Bulk modulus, Young's modulus, formation energy and volume per atom across a set of crystals that contain selenium

This section looks at 13 crystals that contain selenium. For each of them, the bulk modulus, Young's modulus, formation energy and volume per atom were calculated with PET-OMAD-S, using UPET 0.3.1.

```
crystal,bulk modulus (GPa),Young's modulus (GPa),formation energy (eV/atom),volume per atom (Å³)
MgZn2SeS2 (P3m1),63.3,67,-0.92,21.3
Mg5Se4S (Immm),64.6,107,-1.30,19.6
In3Ag3TeSe5 (Cm),62.2,66,-0.30,22.4
Mg2Hg2Te3Se (Pm),38.2,29,-0.50,32.4
Ti5SeS3 (Cm),95.2,140,-1.35,16.3
Li8SeS3 (Pm-3m),38.6,71,-1.33,15.6
Ga4Cu2P2Se3S (C2),73.9,88,-0.46,20.4
AlAgSeS (P-4),63.9,49,-0.66,22.3
Tl2Bi2TeSe3 (Cm),35.5,46,-0.38,29.8
La3SeS2 (Immm),62.1,56,-2.00,25.5
TeSe3 (Im-3m),73.5,55,0.06,23.9
TaNbSe3 (P2_1/m),84.7,111,-0.86,19.6
Zn2CdHg5Se4S4 (Amm2),57.1,46,-0.37,25.2
```

As a rough trend, the volume per atom is smaller for crystals whose Young's modulus is higher. An exception is TaNbSe3: its Young's modulus is higher than that of Li8SeS3 (111 GPa against 71 GPa), yet its volume per atom is larger (19.6 Å³ against 15.6 Å³). Another case that does not fit is the comparison of La3SeS2 with AlAgSeS. Here La3SeS2 reaches a higher Young's modulus of 56 GPa, compared with 49 GPa for AlAgSeS, and yet its volume per atom of 25.5 Å³ is larger than the 22.3 Å³ of AlAgSeS. Mg2Hg2Te3Se has the largest volume per atom in the table (32.4 Å³), while the smallest volume per atom belongs to Li8SeS3 (15.6 Å³). The 4 crystals that contain tellurium have a mean volume per atom of 27.1 Å³, while the others have a mean volume per atom of 20.6 Å³.

Calculations of this kind say nothing about whether all of these crystals can be made, and a few of them are known only on paper.